This table contains 11 crystals of three elements with their volume per atom and Debye temperature, calculated with PBEsol in the unnamed plane-wave code.

```
crystal           volume per atom (Å³)  elastic Debye temperature (K)
SiGe2Pb3 (P3m1)                 30.962                          184.0
In4SbP3 (P-43m)                 27.548                          253.7
Pb2SeS (P4/mmm)                 27.087                          217.9
ZnSiSb2 (I-42d)                 27.053                          274.8
TiSiO4 (F-43m)                  20.540                          456.3
ZnCd2O3 (Cmc2_1)                14.462                          257.7
TiTaSi4 (F222)                  14.051                          600.4
Sc2InN3 (I4/mmm)                11.648                          690.5
Li2HfF6 (P-31m)                 10.992                          401.5
TiVN (P4/nmm)                   10.774                          729.2
TaMoN2 (P-6m2)                  10.283                          614.1
```

Crystals with a higher Debye temperature tend to have a smaller volume per atom. TiTaSi4 departs from the tendency relative to Li2HfF6: Debye temperature 600.4 K against 401.5 K, volume per atom 14.051 Å³ against 10.992 Å³. Its volume per atom is thus larger although its Debye temperature is higher.